Computed change in volume per atom and distance to the site's neighbours for point defects in crystals that contain tungsten

Here are 10 point defects in crystals that contain tungsten, each with its change in volume per atom and distance to the site's neighbours. The numbers come from calculations with rVV10, run in VASP.

| crystal | crystal structure | defect | change in volume (%) | mean distance to neighbours (Å) |
|---|---|---|---|---|
| NbWSe4 | P-6m2 | Sb-doped, cell of 24 atoms | 3.31 | 2.793 |
| WMoTe4 | P-3m1 | Bi-doped, cell of 36 atoms | -0.06 | 2.920 |
| VWTe2Se2 | P-6m2 | Sb-doped, cell of 24 atoms | 0.48 | 2.800 |
| WSe2 | P6_3/mmc | Ce-doped, cell of 24 atoms | 4.14 | 2.780 |
| W4Te3Se5 | Pm | Ta-doped, cell of 24 atoms | 0.59 | 2.675 |
| TaWSe3S | P3m1 | Fe-doped, cell of 24 atoms | -0.67 | 2.477 |
| WMoTe2S2 | P3m1 | 25% As | 1.14 | 2.582 |
| W2Te3Se | P3m1 | 16.7% As | -3.48 | 2.567 |
| WMo3Te6Se2 | P3m1 | Sb-doped, cell of 48 atoms | 1.98 | 2.907 |
| NbWTeSe3 | P3m1 | 25% Bi | -0.49 | 3.088 |

There is no clear link between the distance to the site's neighbours and the change in volume per atom in these crystals. The distance to the site's neighbours barely separates Sb-doped VWTe2Se2 (2.800 Å) from Ce-doped WSe2 (2.780 Å). The change in volume per atom does, at 0.48 % and 4.14 %.